For 9 crystals that contain arsenic, the band gap, density and mean nearest-neighbour distance were calculated with vdW-DF-C09. The calculations were performed with SIESTA 5.4.2, and the results are collected in the table.

```
crystal,band gap (eV),density (g/cm³),mean nearest-neighbour distance (Å)
Al3InAs4 (P-43m),1.389,4.2,2.4989
Al7As3P4 (R3m),1.205,2.9,2.4105
K4AgAuSbAs (Cm),1.145,4.6,2.9880
Ga7As3P4 (R3m),0.866,4.6,2.4040
Ba3SbAs (Pm-3m),0.244,4.5,3.2927
Ga8SbAs2P5 (R3m),0.000,4.6,2.4047
Ta2AsP (Imm2),0.000,11.8,2.5448
AlInSbAs (R3m),0.000,4.8,2.6279
In7As3P4 (R3m),0.000,5.0,2.5933
```

The band gap decreases steadily in the series Al7As3P4 1.205 eV, Ga7As3P4 0.866 eV, In7As3P4 0.000 eV, where a single element is replaced by successively heavier members of its group. Where the density is higher, the band gap is mostly smaller. Counter to this tendency, the band gap of K4AgAuSbAs (1.145 eV) is larger than that of Ba3SbAs (0.244 eV), even though the density of K4AgAuSbAs is higher (4.6 g/cm³ vs 4.5 g/cm³).